### Table of distance to the site's neighbours and density of states near the Fermi level for point defects in crystals that contain indium

For 7 point defects in crystals that contain indium, I calculated the distance to the site's neighbours and density of states near the Fermi level with PBE as implemented in GPAW. The results are collected in the following table.

| crystal | crystal structure | defect | mean distance to neighbours (Å) | DOS within 0.4 eV of the Fermi level (states/eV per atom) |
|---|---|---|---|---|
| GaInSe3 | – | 25% Pb, sheet | 2.9175 | 0.1 |
| GaInBiAs | Pmm2 | 25% Sn | 2.8505 | 0.2 |
| In2BiSb | P4mm | 12.5% Sn | 3.1879 | 0.3 |
| LuInAu2 | Heusler | 12.5% Al | 2.8316 | 0.4 |
| LiIn2Cu3 | P-3m1 | 16.7% Ag | 2.7799 | 0.4 |
| LaIn3 | Cu3Au type | 16.7% Sb | 3.3909 | 0.6 |
| Ti3InC | Pm-3m | 25% Mg | 3.0026 | 0.7 |

The densities of states near the Fermi level show no clear dependence on the distances to the site's neighbours in this table. LaIn3 with 16.7% Sb has the largest distance to the site's neighbours in the table, at 3.3909 Å, while the smallest distance to the site's neighbours, 2.7799 Å, belongs to LiIn2Cu3 with 16.7% Ag.